This entry records the minimum direct gaps of 9 crystals that contain vanadium. The values came from AM05 calculations run in SIESTA. The crystal structures had been relaxed with PBEsol before these calculations. The mean atomic mass in the table was not calculated in these runs. It follows from the formula.

```
crystal      structure  minimum direct gap (eV)  mean atomic mass (u)
V2O5              Pmmn                     1.95                 25.98
VAlC2              R3m                     1.46                 25.49
VGaC2              R3m                     1.39                 36.17
VInC2              R3m                     1.21                 47.45
TaVO5           P2_1/m                     1.69                 44.56
VTlO3             Pbcm                     2.81                 60.66
TaVO5              P-1                     1.78                 44.56
VTlC2              R3m                     0.73                 69.84
Cs4LiV2AgO8         Cm                     3.21                 54.77
```

In this table, knowing the mean atomic mass of a crystal said little about its minimum direct gap. Of the crystals in the table, Cs4LiV2AgO8 had the largest minimum direct gap (3.21 eV) and VTlC2 the smallest minimum direct gap (0.73 eV).